# Films that contain scandium: calculated electron affinity and mean nearest-neighbour distance

Calculations with PBE in VASP 6.6.1 provide the electron affinity and mean nearest-neighbour distance of the 19 films that contain scandium compiled below.

```
crystal,crystal structure,film,electron affinity (eV),mean nearest-neighbour distance (Å)
YScO3(11-20),P3m1,5.3 Å,1.581,2.0491
LaScO3(001),Pnma,5.7 Å,2.026,2.1034
ScAlInN3(100),–,"10 Å, Sc at the surface",2.063,1.9751
Sc4AlInN6(010),Pmmn,9.4 Å,2.313,2.0389
Cs2KScCl6(110),Fm-3m,7.8 Å,2.380,2.7585
Sc2GaN3(010),Immm,4.5 Å,2.631,2.1410
ScAlO3(001),Pnma,9.9 Å,2.816,1.9302
KScTeS(11-20),R3m,8.1 Å,2.829,2.7245
Y2Sc3N5(100),C2/m,19.1 Å,3.008,2.1852
Sc2Al3GaN6(100),C2/m,9.1 Å,3.014,1.9742
Sc2BiN3(010),Immm,7.2 Å,3.016,2.2831
YScN2(110),P4/mmm,11.8 Å,3.114,2.2815
Sc3Al2N5(010),Immm,6.6 Å,3.145,2.1184
Sc2AlIn2N5(010),Imm2,9.2 Å,3.194,2.1837
Sc5AlN6(100),C2/m,20.1 Å,3.255,2.1738
ScAlN2(10-10),R-3m,4.4 Å,3.299,1.9425
Sc2AlInN4(010),C2/m,6.4 Å,3.454,2.0190
YSc4N5(100),C2/m,18.8 Å,3.513,2.1784
ScInO3(10-10),P6_3/mmc,6.0 Å,4.561,2.0750
```

In this set, mean nearest-neighbour distance and electron affinity do not appear to be related in any clear way. LaScO3(001) (2.1034 Å) and ScInO3(10-10) (2.0750 Å) are nearly matched in mean nearest-neighbour distance. Their electron affinity, by contrast, is 2.026 eV and 4.561 eV, respectively.